Density and mean nearest-neighbour distance across crystals that contain gallium

This brief covers 16 crystals that contain gallium. The density and mean nearest-neighbour distance in the table come from my WC calculations in SIESTA 5.4.2. I took the mean atomic mass from the formula, not from the calculations.

\begin{tabular}{lrrrr}
\hline
crystal & structure & density (g/cm³) & mean atomic mass (u) & mean nearest-neighbour distance (Å) \\
\hline
GaInBiAs & Pmm2 & 6.386 & 117.11 & 2.632 \\
Cs2LiGaI6 & P4/mmm & 4.905 & 110.39 & 3.027 \\
GaInTe2 & I222 & 6.235 & 109.94 & 2.890 \\
GaIn3Sb3P & Amm2 & 5.412 & 101.30 & 2.619 \\
GaSn & NiAs type & 6.496 & 94.22 & 2.911 \\
Al2Ga3InAs6 & Cm & 4.775 & 68.96 & 2.476 \\
BaGaCuP2 & I-4m2 & 5.541 & 66.51 & 2.613 \\
Ga2AgAsS2 & I-4m2 & 4.845 & 64.39 & 2.394 \\
Ga2AsP & P3m1 & 4.680 & 61.34 & 2.398 \\
AgGaS2 & I-42d & 4.703 & 60.43 & 2.357 \\
AlGa2 & fluorite & 4.697 & 55.48 & 2.673 \\
Ga5AsP4 & I-4m2 & 4.332 & 54.74 & 2.383 \\
GaP & wurtzite & 4.080 & 50.35 & 2.367 \\
AlGaCu2S4 & I-4 & 3.944 & 44.00 & 2.287 \\
Ga3AlN4 & P-43m & 5.379 & 36.52 & 1.921 \\
ScAlGaInO6 & R3 & 5.468 & 35.25 & 1.971 \\
\hline
\end{tabular}

I find the largest mean nearest-neighbour distance for Cs2LiGaI6 (3.027 Å) and the smallest for Ga3AlN4 (1.921 Å). Where the mean atomic mass is higher, the mean nearest-neighbour distance is usually larger too.

Al2Ga3InAs6 and AlGa2 do not fit the tendency. With 68.96 u against 55.48 u, Al2Ga3InAs6 has the higher mean atomic mass, while its mean nearest-neighbour distance of 2.476 Å is smaller than the 2.673 Å of AlGa2. I find another exception in GaInBiAs and GaSn: GaInBiAs has the higher mean atomic mass of the two (117.11 u versus 94.22 u) and still shows a smaller mean nearest-neighbour distance (2.632 Å versus 2.911 Å).